### Mean nearest-neighbour distance and density across crystals that contain gallium

Take 12 crystals that contain gallium. Their mean nearest-neighbour distance and density, as listed below, were obtained from PET-MAD-S 1.6+D3(BJ) calculations in UPET 0.3.1. The mean atomic mass is not a calculated result. It follows directly from the formula.

| crystal | structure | mean nearest-neighbour distance (Å) | mean atomic mass (u) | density (g/cm³) |
|---|---|---|---|---|
| Ga2CuAgTe3Se | P1 | 2.51 | 96.6 | 5.93 |
| GaCu2BSe4 | I-4 | 2.20 | 65.4 | 5.72 |
| Ga6In6Sb9AsP2 | P1 | 2.56 | 97.5 | 5.54 |
| YGaN2 | P3m1 | 2.02 | 46.7 | 5.27 |
| Ga3Te2Se | C2/m | 2.50 | 90.6 | 5.19 |
| Ga2HgS4 | I-4 | 2.32 | 66.9 | 4.97 |
| LiGaTe2 | I-42d | 2.65 | 83.0 | 4.72 |
| Ga3In2P5 | I-4m2 | 2.40 | 59.4 | 4.48 |
| GaInS2 | P-6m2 | 2.43 | 62.2 | 4.34 |
| ZnGa2S4 | I-4 | 2.29 | 47.6 | 3.85 |
| Al5GaN6 | P3m1 | 1.89 | 24.1 | 3.81 |
| Al2GaP3 | I-4m2 | 2.36 | 36.1 | 2.98 |

In the table, Ga2CuAgTe3Se has the highest density. That value is 5.93 g/cm³. At the other end sits Al2GaP3, with 2.98 g/cm³. Put the density next to the mean atomic mass. Where the density is higher, the mean atomic mass is mostly higher as well.

Compare GaCu2BSe4 with Ga3Te2Se. The density is 5.72 g/cm³ for GaCu2BSe4 and 5.19 g/cm³ for Ga3Te2Se. The mean atomic mass is 65.4 u for GaCu2BSe4 and 90.6 u for Ga3Te2Se. So here the trend breaks, since the mean atomic mass of GaCu2BSe4 is lower. Ga3Te2Se is the less dense of the two. This is despite its heavier atoms. The whole reason is volume: 28.98 Å³ per atom for Ga3Te2Se, 18.99 Å³ for GaCu2BSe4. Density is mean atomic mass over volume per atom. YGaN2 and Ga3Te2Se almost match in density: 5.27 g/cm³ against 5.19 g/cm³. In mean atomic mass they differ clearly: 46.7 u against 90.6 u.